The following table contains the density of states near the Fermi level and change in volume per atom of 9 point defects in crystals that contain iridium. None of the values are measured. They were obtained from calculations with r2SCAN in VASP 6.6.1.

```
crystal,crystal structure,defect,DOS within 0.4 eV of the Fermi level (states/eV per atom),change in volume (%)
NiIrSi2,Pmn2_1,25% Cu,0.23,-1.4
Pt3IrSi4,Pm,16.7% Ga,0.23,1.2
Ni2PtIrSi4,Pm,6.25% As,0.27,0.9
LaIrGe3,I4mm,6.67% Si,0.29,-0.6
IrO2,rutile,6.25% Se,0.48,0.4
Ti3IrSi4,Pm,25% Bi,0.57,15.4
YIr2,cubic Laves,"Cu-doped, cell of 24 atoms",0.65,-0.6
Hf2Ir,I4/mcm,12.5% Ag,0.91,0.4
Ir5Ru3,Amm2,16.7% Cu,0.94,-0.6
```

Knowing the change in volume per atom of a crystal in this table does not allow a reliable guess at its density of states near the Fermi level. Grouping the table shows a difference in density of states near the Fermi level: a mean of 0.33 states/eV per atom for the 4 crystals that contain silicon, and 0.65 states/eV per atom for the rest.